Calculations with MACE-MPA-0 in MACE gave the elastic constant C13, bulk modulus and elastic constant C44 shown below for 10 crystals of space group R-3m.

| crystal | C13 (GPa) | bulk modulus (GPa) | C44 (GPa) |
|---|---|---|---|
| Hf3Nb2C5 | 179 | 295 | 206.7 |
| ZrHfO4 | 207 | 239 | 166.9 |
| Ti4FeNiIr2 | 122 | 178 | 40.4 |
| CoNiCu2 | 81 | 165 | 59.6 |
| Mn2GaTlNi4 | 88 | 127 | 43.7 |
| Co3PtGeS2 | 96 | 112 | 59.0 |
| Li2NbCr3O8 | 63 | 104 | 40.8 |
| LuYHg6 | 42 | 57 | 9.0 |
| Fe3Bi3S8 | 40 | 52 | 24.8 |
| Cs4TiSnI12 | 4 | 7 | 2.8 |

ZrHfO4 has the highest elastic constant C13 in the table, 207 GPa, and Cs4TiSnI12 the lowest, 4 GPa. Sorting by elastic constant C13 shows a tendency: a higher elastic constant C13 is usually paired with a higher bulk modulus. One exception is Co3PtGeS2 against CoNiCu2: Co3PtGeS2 has the higher elastic constant C13 (96 GPa against 81 GPa), yet its bulk modulus is lower (112 GPa against 165 GPa).

Calculations of this kind say nothing about whether each crystal can be made, and some of these crystals exist only on paper.